Calculation of formation energy, mean nearest-neighbour distance and density for crystals of space group C2/m that contain sulfur

The table lists the formation energy, mean nearest-neighbour distance and density of 9 crystals of space group C2/m that contain sulfur, as calculated at the MACE-MPA-0 level with MACE.

| crystal | formation energy (eV/atom) | mean nearest-neighbour distance (Å) | density (g/cm³) |
|---|---|---|---|
| Zr2HfWS8 | -1.25 | 2.4947 | 5.046 |
| Li5TaS5 | -1.18 | 2.4501 | 3.076 |
| AlAuS2 | -0.47 | 2.4572 | 6.559 |
| Ca4CSI2 | -1.19 | 2.7657 | 3.549 |
| CoMo2S4 | -0.62 | 2.3383 | 5.878 |
| Cr3S4 | -0.66 | 2.4062 | 3.953 |
| GaAuS2 | -0.20 | 2.4550 | 7.194 |
| Li2ScAsS4 | -1.17 | 2.5983 | 2.999 |
| K2TlBi3S6 | -0.69 | 2.9557 | 5.450 |

The highest density in the table is found for GaAuS2 (7.194 g/cm³), and the lowest for Li2ScAsS4 (2.999 g/cm³). Crystals with a higher formation energy tend to have a higher density as well. Not every pair fits. For Li2ScAsS4 the formation energy is -1.17 eV/atom and the density is 2.999 g/cm³. For Zr2HfWS8 they are -1.25 eV/atom and 5.046 g/cm³. The density of Li2ScAsS4 is lower, although its formation energy is higher. The possibility of making all of these crystals is not shown by these calculations, and some of the crystals exist only on paper.